For each of 9 crystals of space group I4_1/a, the lattice parameter c and maximum zone-centre phonon frequency without LO shift given in the table were obtained from SevenNet-l3i5 calculations carried out with SevenNet.

```
crystal,c (Å),"max. phonon at Γ, no LO shift (cm⁻¹)"
BiAsSe4,15.906,204.55
HfGeSe4,13.863,217.33
BiAsS4,15.102,336.19
HfGeS4,13.175,361.30
CaTeO4,11.541,718.65
HfGeO4,10.591,752.20
NbAlO4,10.405,765.77
KBrO4,13.244,856.47
AuReO4,11.031,898.09
```

- Of all entries, AuReO4 has the highest maximum zone-centre phonon frequency without LO shift and BiAsSe4 the lowest maximum zone-centre phonon frequency without LO shift, at 898.09 cm⁻¹ and 204.55 cm⁻¹ respectively.
- In the majority of cases, the crystals of larger lattice parameter c are those of lower maximum zone-centre phonon frequency without LO shift.
- An exception is KBrO4. Its lattice parameter c (13.244 Å) is larger than that of CaTeO4 (11.541 Å), yet its maximum zone-centre phonon frequency without LO shift, 856.47 cm⁻¹, is higher than the 718.65 cm⁻¹ of CaTeO4.
- Crystals that contain oxygen, 5 in number, show a mean maximum zone-centre phonon frequency without LO shift of 798.24 cm⁻¹, while the others show 279.84 cm⁻¹.